We ran PBE in VASP on 9 crystals that contain carbon. What came out is the densities of states near the Fermi level you see in the table. We didn't relax the structures in this step. They'd been relaxed with PBEsol before. One column doesn't come from the calculations: the mean atomic mass. You get that from the formula.

| crystal | structure | DOS within 0.2 eV of the Fermi level (states/eV per atom) | mean atomic mass (u) |
|---|---|---|---|
| La6ZnInC2 | P4/mmm | 1.009 | 104 |
| Ti3CN2 | Immm | 0.360 | 31 |
| Ti4VC5 | R-3m | 0.251 | 30 |
| WMoC | I-4m2 | 0.409 | 97 |
| Ta2GeC | R-3m | 0.571 | 112 |
| Cd2MoC2 | Imm2 | 0.267 | 69 |
| WMo4C5 | Amm2 | 0.203 | 63 |
| Ti4C3N | Pm-3m | 0.219 | 30 |
| Ge3C | Pmn2_1 | 0.077 | 57 |

Now compare the density of states near the Fermi level with the mean atomic mass. A higher density of states near the Fermi level mostly comes with a higher mean atomic mass. Here's an exception. The density of states near the Fermi level of Ti4VC5, 0.251 states/eV per atom, is higher than the 0.077 states/eV per atom of Ge3C. Even so, the mean atomic mass of Ti4VC5 is lower: 30 u, where Ge3C has 57 u. The density of states near the Fermi level runs from 0.077 states/eV per atom for Ge3C up to 1.009 states/eV per atom for La6ZnInC2.